For 12 films that contain aluminium, the surface energy and band gap were computed with PBEsol, using VASP 6.6.1. The results are given in the table.

```
crystal          crystal structure    film  surface energy (J/m²)  band gap (eV)
TiAlCoRh(110)                 P4mm   8.5 Å                   1.87            0.0
AlGaCu(110)           half-Heusler   8.1 Å                   1.30            0.0
AlSb(010)                       Cm   4.8 Å                   0.53            0.0
Al5As2P3(11-20)                R3m   3.9 Å                   0.74            2.0
Al2Ga3P5(11-20)                R3m   7.7 Å                   0.91            1.2
Al5InAs6(010)                   Cm  18.3 Å                   0.81            0.8
AlGa5N6(10-10)                P31m  14.3 Å                   1.89            2.1
Sr3AlN3(0001)               P6_3/m   8.0 Å                   0.58            0.6
Al2NiAgRu(110)                I4mm   4.2 Å                   1.95            0.0
AlB3PN3(010)                    Cm   5.6 Å                   1.09            1.6
AlGaO3(110)                   C2/m  11.6 Å                   2.11            2.0
ScAl2InN4(110)                Imma   8.7 Å                   1.09            1.4
```

Sorting the table by surface energy does not bring the band gap into any recognizable order. Although the surface energy of TiAlCoRh(110) (1.87 J/m²) is close to that of AlGa5N6(10-10) (1.89 J/m²), their band gaps differ clearly, at 0.0 eV and 2.1 eV. The surface energy is highest for AlGaO3(110) (2.11 J/m²) and lowest for AlSb(010) (0.53 J/m²).